Collected below are 7 crystals of space group I-42d and their electronic permittivity, volume per atom and static permittivity, each value the result of an r2SCAN+D3(BJ)-ATM calculation in the unnamed plane-wave code.

```
crystal,electronic relative permittivity,volume per atom (Å³),static relative permittivity
AlAgS2,5.29,20.974,7.5
AgGaS2,6.25,21.259,8.9
MgSiP2,7.71,20.621,10.0
MgSiAs2,8.65,23.103,10.7
AgPN2,5.51,10.941,11.0
Ga2AsP,10.25,21.212,12.2
Ga2SbP,12.08,23.842,13.8
```

Ga2SbP tops the list for volume per atom with 23.842 Å³, while AgPN2 comes last with 10.941 Å³. As a rule, electronic permittivity and volume per atom rise together in this table. MgSiP2 and AlAgS2 go against this tendency. MgSiP2 has the higher electronic permittivity (7.71 against 5.29), yet its volume per atom is smaller than that of AlAgS2: 20.621 Å³ compared with 20.974 Å³.